Calculations with rev-vdW-DF2 in VASP 6.6.1 provided the gap between filled and empty levels and maximum atomic spin moment of 11 point defects in crystals that contain nitrogen, which are summarized in the table below.

```
crystal	crystal structure	defect	gap between filled and empty levels (eV)	max. spin moment of an atom (μB)
ScB7N8	Cm	N vacancy (site 7 of 8), cell of 47 atoms	0.00	0.09
AlB3N4	Pm	N vacancy (site 3 of 4), cell of 31 atoms	0.20	0.15
InB5N6	Cm	5.56% C	0.27	0.30
Al2GaBN4	Pm	Ga vacancy, cell of 31 atoms	0.00	0.45
H6C6Br3N	P2_1/m	H vacancy (site 3 of 5), cell of 31 atoms	1.30	0.46
BN	P-6m2	B vacancy (site 1 of 2), cell of 47 atoms	0.00	0.55
SnH4N2F2	C2/m	Sn vacancy, cell of 35 atoms	0.29	0.57
AlBN2	Cm	B vacancy, cell of 31 atoms	0.00	0.61
AgNO2	Imm2	O vacancy, cell of 31 atoms	0.10	0.65
ReNCl4	I4	N vacancy, cell of 23 atoms	0.00	0.96
MnC2S2N2	P-1	S vacancy, cell of 27 atoms	0.88	4.25
```

The maximum atomic spin moment does not follow the gap between filled and empty levels in any evident way for this set of crystals. Averaged over the 6 crystals that contain boron, the gap between filled and empty levels is 0.08 eV. For the remaining crystals the average is 0.51 eV.